For 12 point defects in crystals that contain niobium, the table gives the defect formation energy and density of states near the Fermi level as calculated with PBEsol in VASP.

| crystal | crystal structure | defect | defect formation energy (eV) | DOS within 0.4 eV of the Fermi level (states/eV per atom) |
|---|---|---|---|---|
| NbO | Pm-3m | O vacancy, cell of 23 atoms | 6.14 | 0.4 |
| TaNbC | P3m1 | O interstitial, cell of 28 atoms | −2.97 | 0.4 |
| TiTa2Nb2N5 | I4/mmm | Ta vacancy, cell of 49 atoms | −0.11 | 0.4 |
| Nb2C | Pnma | Nb vacancy (site 1 of 2), cell of 23 atoms | 4.13 | 0.6 |
| Hf2TaNbC4 | P2/m | Ta vacancy, cell of 31 atoms | 6.86 | 0.2 |
| TiNb7N8 | Pmm2 | N vacancy (site 1 of 4), cell of 31 atoms | 3.19 | 0.3 |
| Hf2Ta3NbN6 | P-6m2 | Nb-on-Hf antisite, cell of 48 atoms | 1.04 | 0.3 |
| NbAsP | C2/m | Nb-on-P antisite, cell of 36 atoms | 2.06 | 0.2 |
| Nb3In | Pm-3n | In-on-Nb antisite, cell of 32 atoms | −0.09 | 1.0 |
| TiNbSi4 | F222 | Ti-on-Nb antisite, cell of 36 atoms | −0.07 | 0.3 |
| NbSi2C3 | P3m1 | Si vacancy (site 2 of 2), cell of 23 atoms | 5.29 | 0.3 |
| Nb3Pb | Pm-3n | Pb vacancy, cell of 31 atoms | 3.66 | 1.2 |

No crystal here exceeds the Ta vacancy in Hf2TaNbC4 in defect formation energy, and none falls below the O interstitial in TaNbC. The density of states near the Fermi level does not follow the defect formation energy in any recognisable way within this table. The defects carry no charge, and atoms removed or added are exchanged with the pure elements.